### Mean nearest-neighbour distance and density for a set of crystals of space group C2/m

For 6 crystals of space group C2/m, the table gives mean nearest-neighbour distance and density as calculated with PBEsol in VASP.

| crystal | mean nearest-neighbour distance (Å) | density (g/cm³) |
|---|---|---|
| Sr2HfTaO6 | 2.1296 | 7.9 |
| Ta5WC6 | 2.2075 | 14.8 |
| Hf3S4 | 2.5270 | 8.3 |
| Sc5Al2As7 | 2.6433 | 4.9 |
| Cs2SiSe4 | 2.6557 | 4.2 |
| GaBiTe3 | 2.8709 | 7.4 |

- As a rule, where the mean nearest-neighbour distance is larger, the density is lower.
- Compare Ta5WC6 with Sr2HfTaO6: mean nearest-neighbour distance 2.2075 Å against 2.1296 Å, density 14.8 g/cm³ against 7.9 g/cm³. The mean nearest-neighbour distance of Ta5WC6 is larger, and still its density is higher.
- The density ranges from 4.2 g/cm³ for Cs2SiSe4 to 14.8 g/cm³ for Ta5WC6.